Calculated quantities: minimum direct gap, electron affinity and ionisation energy. Set: 7 films that contain fluorine. Method: LDA. Program: VASP 6.6.1. Structures used in these calculations had been relaxed with r2SCAN.

```
crystal,crystal structure,film,minimum direct gap (eV),electron affinity (eV),ionisation energy (eV)
Li2VO2F(110),C2/m,7.9 Å,0.45,3.1,3.50
YOF(100),P4/nmm,9.5 Å,4.22,1.5,5.22
Cs3AlF6(110),Fm-3m,13.0 Å,4.99,1.7,6.72
SrF2(110),fluorite,16.3 Å,5.63,1.2,6.78
PbF2(010),Pnma,7.7 Å,4.35,2.5,6.88
CaZnF4(001),I4_1/a,11.0 Å,4.89,3.8,8.63
BeF2(0001),P3_121,7.0 Å,7.02,3.0,10.03
```

The largest value of minimum direct gap is found for BeF2(0001), the smallest for Li2VO2F(110). The two values are 7.02 eV and 0.45 eV. The data show a tendency for a larger minimum direct gap to go with a higher ionisation energy. Cs3AlF6(110) and PbF2(010) deviate from this tendency. Cs3AlF6(110) has the larger minimum direct gap of the two (4.99 eV against 4.35 eV), yet its ionisation energy is lower than that of PbF2(010) (6.72 eV against 6.88 eV).